The following table presents the volume per atom and density of 11 crystals of space group Immm that contain aluminium, as calculated with PBE using the unnamed plane-wave code. Unlike the other quantities, the mean atomic mass is determined by the formula alone and was not calculated.

| crystal | volume per atom (Å³) | density (g/cm³) | mean atomic mass (u) |
|---|---|---|---|
| AlH3 | 10.38 | 1.20 | 7.50 |
| Al2O3 | 9.21 | 3.68 | 20.39 |
| Na4AlO | 25.61 | 1.46 | 22.49 |
| CaAlO | 22.14 | 2.08 | 27.69 |
| VAl3F | 15.33 | 3.27 | 30.18 |
| ScAl3 | 26.66 | 1.96 | 31.48 |
| Al7Co8 | 12.01 | 6.09 | 44.02 |
| Al3Pd | 17.70 | 4.39 | 46.84 |
| AlGa2As3 | 22.78 | 4.75 | 65.20 |
| La2AlCo2C | 19.18 | 6.27 | 72.45 |
| Lu2AlSb2 | 24.78 | 8.31 | 124.09 |

The density ranges from 1.20 g/cm³ for AlH3 to 8.31 g/cm³ for Lu2AlSb2. Crystals with a higher density generally have a higher mean atomic mass as well, although the relation is not strict. One deviation concerns Al2O3 and ScAl3. The density is higher for Al2O3, at 3.68 g/cm³ against 1.96 g/cm³, but the mean atomic mass of Al2O3, 20.39 u, is lower than that of ScAl3, 31.48 u. Although the atoms of ScAl3 are heavier, it is the less dense of the two, because they occupy more space: a volume per atom of 26.66 Å³ against 9.21 Å³ for Al2O3. Since density equals the mean atomic mass divided by the volume per atom, this larger volume accounts for the result.